### Films that contain selenium: computed ionisation energy, electron affinity and surface energy

Calculations with PBE, carried out in VASP, give the ionisation energy, electron affinity and surface energy of the 9 films that contain selenium listed below.

<table>
<tr><th>crystal</th><th>crystal structure</th><th>film</th><th>ionisation energy (eV)</th><th>electron affinity (eV)</th><th>surface energy (J/m²)</th></tr>
<tr><td>Zn3Be3Se2S4(010)</td><td>Cm</td><td>5.6 Å</td><td>6.2</td><td>3.88</td><td>0.440</td></tr>
<tr><td>ZnHg4Se5(11-20)</td><td>R3m</td><td>4.4 Å</td><td>5.5</td><td>4.21</td><td>0.093</td></tr>
<tr><td>Ga2NiSe4(101)</td><td>I-42m</td><td>9.8 Å</td><td>5.4</td><td>5.42</td><td>0.369</td></tr>
<tr><td>Cd2SeS(11-20)</td><td>R-3m</td><td>7.9 Å</td><td>5.2</td><td>4.93</td><td>0.418</td></tr>
<tr><td>Cd3Hg2Te4Se(100)</td><td>I-4m2</td><td>9.3 Å</td><td>5.2</td><td>4.28</td><td>0.168</td></tr>
<tr><td>GeSn2Te2Se(010)</td><td>P2_1/m</td><td>8.7 Å</td><td>4.6</td><td>3.98</td><td>0.165</td></tr>
<tr><td>SnPbSe2(11-20)</td><td>R-3m</td><td>8.7 Å</td><td>4.5</td><td>3.66</td><td>0.204</td></tr>
<tr><td>Pb4SeS3(11-20)</td><td>R-3m</td><td>6.4 Å</td><td>4.3</td><td>4.24</td><td>0.519</td></tr>
<tr><td>ScSb3Te2Se(11-20)</td><td>R3m</td><td>8.3 Å</td><td>4.2</td><td>4.19</td><td>−0.136</td></tr>
</table>

With 6.2 eV, Zn3Be3Se2S4(010) shows the highest ionisation energy of the set, whereas ScSb3Te2Se(11-20), at 4.2 eV, shows the lowest ionisation energy. Judging from these values, ionisation energy and surface energy are not related in any evident manner.